The table lists gap between filled and empty levels, distance to the site's neighbours and change in volume per atom for 12 point defects in crystals that contain germanium. All values were calculated at the HSE06 level with the unnamed code.

```
crystal        crystal structure                      defect  gap between filled and empty levels (eV)  mean distance to neighbours (Å)  change in volume (%)
Sr2GeO4                     Ama2  Ba-doped, cell of 28 atoms                                     5.034                            2.537                   1.9
CuIrGeS4                    Imma  Si-doped, cell of 28 atoms                                     1.602                            2.324                  -1.1
CdGeP2                     I-42d  Fe-doped, cell of 32 atoms                                     1.453                            2.442                  -1.3
CaTiGeO5                    C2/c  Bi-doped, cell of 32 atoms                                     1.417                            2.072                   2.7
ZnAg2GeSe4                   I-4  Cl-doped, cell of 32 atoms                                     0.644                            2.721                   1.1
GeTe                         R3m  Ru-doped, cell of 32 atoms                                     0.584                            2.757                  -2.6
ZnGeSb2                    I-42d  Cd-doped, cell of 32 atoms                                     0.418                            2.768                   1.3
Ge                       diamond                    1.85% Li                                     0.000                            2.466                   0.3
Cu2GeTeS2                   Imm2  As-doped, cell of 30 atoms                                     0.000                            2.377                   0.7
Na2Ge3P3                    C2/m  Mg-doped, cell of 32 atoms                                     0.000                            3.316                  -1.0
Ag2GeTeS2                   Imm2                      10% Cd                                     0.000                            2.641                   1.1
CdAg2GeTe2Se2                 C2  Mg-doped, cell of 32 atoms                                     0.000                            2.704                   0.8
```

Across the listed crystals, gap between filled and empty levels and change in volume per atom vary without a clear connection. Among the crystals listed, change in volume per atom is largest for Bi-doped CaTiGeO5 and smallest for Ru-doped GeTe, with 2.7 % and -2.6 % respectively.